The table below gives the minimum direct gap and ionisation energy of 8 films that contain scandium. I calculated all values with PBE in VASP 6.6.1.

\begin{tabular}{lrrrr}
\hline
crystal & crystal structure & film & minimum direct gap (eV) & ionisation energy (eV) \\
\hline
ScGaN2(11-20) & P3m1 & 6.8 Å & 2.0 & 4.44 \\
ScInO3(10-10) & P6\_3/mmc & 6.0 Å & 1.7 & 6.03 \\
ScAlInN3(100) & – & 10 Å, Sc at the surface & 1.4 & 3.46 \\
Sc2AlIn2N5(010) & Imm2 & 6.8 Å & 1.2 & 4.09 \\
Sc3Al2BN6(11-20) & – & 9 Å, B at the surface & 1.1 & 3.66 \\
Sc4InN5(100) & I4/m & 3.6 Å & 0.9 & 3.89 \\
Sc4AlN5(110) & I4/mmm & 6.7 Å & 0.5 & 3.57 \\
YScAlN3(001) & – & 13 Å, Y at the surface & 0.2 & 1.90 \\
\hline
\end{tabular}

Where one crystal has a larger minimum direct gap than another, its ionisation energy is in most cases higher too. ScAlInN3(100) does not fit this tendency: its minimum direct gap is larger than that of Sc4InN5(100) (1.4 eV against 0.9 eV), yet its ionisation energy is lower (3.46 eV against 3.89 eV).